The table gives calculated values of the elastic constant C33, bulk modulus and formation energy for 9 crystals of space group P4/mmm. The calculations were done in Quantum ESPRESSO with PBEsol.

```
crystal	C33 (GPa)	bulk modulus (GPa)	formation energy (eV/atom)
K2AlF5	115.0	29.04	-3.26
CaYSbS	140.6	61.00	-1.60
Ca2MgSbN	136.5	67.59	-1.03
Ca2MgAsN	163.0	72.32	-1.06
YInN2	300.9	166.81	-0.83
NaLaZr2O6	340.1	167.75	-3.23
Na2TaNbO6	458.0	201.65	-2.63
TiNbPC	484.0	213.26	-0.61
TaVC2	745.2	329.34	-0.55
```

As a rough trend, the elastic constant C33 is higher for crystals whose bulk modulus is higher. Ca2MgSbN departs from this tendency: its bulk modulus is higher than that of CaYSbS (67.59 GPa against 61.00 GPa), yet its elastic constant C33 is lower (136.5 GPa against 140.6 GPa). For the crystals that contain calcium, 3 in total, the mean bulk modulus is 66.97 GPa. For the rest it is 184.64 GPa. Of the crystals in the table, TaVC2 has the highest bulk modulus, at 329.34 GPa, and K2AlF5 has the lowest bulk modulus, at 29.04 GPa.